**Computed electron affinity and minimum direct gap for films that contain tellurium**

Here are 12 films that contain tellurium, each with its electron affinity and minimum direct gap as calculated using r2SCAN in VASP. The structures used here come from an earlier relaxation with LDA, a different method from the one used for the values.

| crystal | crystal structure | film | electron affinity (eV) | minimum direct gap (eV) |
|---|---|---|---|---|
| ZnTe(110) | zinc blende | 10.6 Å | 3.260 | 2.39 |
| CdTe(110) | zinc blende | 11.4 Å | 3.590 | 1.85 |
| MgZn2TeS2(010) | – | 12 Å, Te at the surface | 3.011 | 1.70 |
| Sb4Te3S3(010) | C2/m | 4.1 Å | 3.518 | 1.56 |
| Hg2TeSe(11-20) | P3m1 | 6.6 Å | 4.064 | 1.38 |
| Pb3TeSeS(11-20) | P3m1 | 8.6 Å | 3.511 | 1.34 |
| ZnCd2Hg3Te6(010) | Cm | 13.5 Å | 3.919 | 1.30 |
| Cd3TeSe2(10-10) | – | 11 Å, Te at the surface | 4.025 | 1.18 |
| Sc2GeTe3Se(010) | Imm2 | 5.7 Å | 4.065 | 1.05 |
| Sc2GeTe2Se2(100) | Imm2 | 8.3 Å | 3.962 | 0.58 |
| Fe3Te2S4(001) | – | 8 Å, Te at the surface | 4.211 | 0.44 |
| SnPb2TeSe2(110) | I4/mmm | 9.2 Å | 3.603 | 0.39 |

As a loose trend, the electron affinity is smaller in those crystals whose minimum direct gap is larger. One pair that breaks the pattern is Hg2TeSe(11-20) and SnPb2TeSe2(110). Although Hg2TeSe(11-20) has a larger minimum direct gap (1.38 eV, compared with 0.39 eV for SnPb2TeSe2(110)), its electron affinity is larger (4.064 eV, compared with 3.603 eV). Another pair that goes against the trend is CdTe(110) and Pb3TeSeS(11-20). Although CdTe(110) has a larger minimum direct gap (1.85 eV, against 1.34 eV for Pb3TeSeS(11-20)), its electron affinity is larger: 3.590 eV as opposed to 3.511 eV. The 3 crystals that contain zinc have a mean electron affinity of 3.397 eV, against 3.839 eV for the rest.